The bulk modulus, shear modulus and maximum zone-centre phonon frequency without LO shift of 10 crystals of space group Pm are listed in the table below. All values were calculated with PET-OMat-S in UPET 0.3.1.

```
crystal,bulk modulus (GPa),shear modulus (GPa),"max. phonon at Γ, no LO shift (cm⁻¹)"
NiAg5Sn2,74,14,158.2
Cs3KAg2Sb2,13,5,176.3
AlGaTl4Sb6,35,16,271.4
Al2NiCu4Ag,132,42,296.9
Ga4TeSeS2,31,13,340.9
ScVAlAs,97,46,387.2
Ni2IrSi2Ge,173,70,389.5
W3MoSi7Ge,206,152,414.6
VCo4Ni3Si4,201,66,428.0
Ti3MoSi4,159,93,445.9
```

Values of the bulk modulus range from 13 GPa for Cs3KAg2Sb2 to 206 GPa for W3MoSi7Ge. In most cases, the bulk modulus is higher where the shear modulus is higher. Counter to the trend, Ti3MoSi4 shows a bulk modulus of 159 GPa, which is lower than the 201 GPa found for VCo4Ni3Si4, even though Ti3MoSi4 has the higher shear modulus (93 GPa against 66 GPa). It should be kept in mind that such calculations do not establish whether each of these crystals can be synthesized. Some are known only as computed structures.